# Computed volume per atom, density and formation energy of crystals of space group Cm that contain carbon

For 16 crystals of space group Cm that contain carbon I computed volume per atom, density and formation energy at the PBEsol level in the unnamed code. The table gives the values. The column with the mean atomic mass comes from the formulas, not from the calculations.

| crystal | volume per atom (Å³) | density (g/cm³) | mean atomic mass (u) | formation energy (eV/atom) |
|---|---|---|---|---|
| Ti3CrCN3 | 9.2 | 5.649 | 31.20 | -1.3665 |
| Ti3W3C5 | 10.8 | 10.539 | 68.65 | -0.5900 |
| Ta3Nb4VC8 | 11.1 | 9.950 | 66.34 | -0.2052 |
| NbMoSi3C5 | 11.5 | 4.791 | 33.32 | 0.2482 |
| ZrHf5CN5 | 11.6 | 12.691 | 88.81 | -1.7667 |
| Hf3W3C5 | 12.0 | 14.459 | 104.28 | -0.5381 |
| Zr3W3C5 | 12.2 | 10.911 | 80.48 | -0.5282 |
| ZrHfSi2C4 | 12.6 | 6.155 | 46.74 | -0.0553 |
| HfSiC2 | 12.7 | 7.535 | 57.65 | -0.0692 |
| ZrSiC2 | 12.7 | 4.678 | 35.83 | -0.0387 |
| Zr4Nb2SiCN4 | 13.5 | 6.608 | 53.90 | -0.9214 |
| Si9GeC4 | 14.0 | 3.157 | 26.67 | 0.1846 |
| Si3GeC | 16.1 | 3.475 | 33.78 | 0.2419 |
| Si5Sn2C5 | 18.1 | 3.351 | 36.49 | 0.6439 |
| SiPb6C5 | 20.7 | 8.890 | 110.94 | 1.1423 |
| Ge2Pb3C | 26.9 | 8.024 | 129.81 | 0.7786 |

As a rule, the volume per atom is larger where the formation energy is higher, though not in every case. This does not hold for NbMoSi3C5 and Zr4Nb2SiCN4. Although NbMoSi3C5 has the higher formation energy (0.2482 eV/atom against -0.9214 eV/atom), its volume per atom of 11.5 Å³ is smaller than that of Zr4Nb2SiCN4, 13.5 Å³. When only one element is replaced by the next heavier one in its group, the formation energy does not change in one direction: Ti3W3C5 -0.5900 eV/atom, Zr3W3C5 -0.5282 eV/atom, Hf3W3C5 -0.5381 eV/atom.